Sheets that contain antimony and their calculated layer spacing, work function and mean nearest-neighbour distance

The table below gives layer spacing, work function and mean nearest-neighbour distance for 7 sheets that contain antimony. All values were obtained from r2SCAN+D3(BJ) calculations carried out in VASP.

```
crystal	form	layer spacing (Å)	work function (eV)	mean nearest-neighbour distance (Å)
VSbS4	2 layers	5.810	5.76	2.388
InSbSe3	2 layers	9.519	5.49	2.759
NbSbSe4	2 layers	6.184	5.38	2.588
InSbTe3	2 layers	10.253	5.24	2.963
SrSbSe2F	2 layers	14.303	4.89	2.584
GaSb	turned 180°, Sb over Sb	9.548	4.45	2.750
AlSb	2 layers	9.627	4.22	2.793
```

- As a rule, though not without exceptions, the crystals with the larger layer spacings show the smaller work functions.
- Compared with GaSb, InSbTe3 has a larger layer spacing (10.253 Å versus 9.548 Å) but a work function that is larger (5.24 eV versus 4.45 eV), contrary to the general tendency.
- Of all entries, VSbS4 shows the largest work function and AlSb the smallest, at 5.76 eV and 4.22 eV respectively.
- Although the layer spacing of InSbSe3 (9.519 Å) is close to that of AlSb (9.627 Å), their work functions differ clearly, at 5.49 eV and 4.22 eV.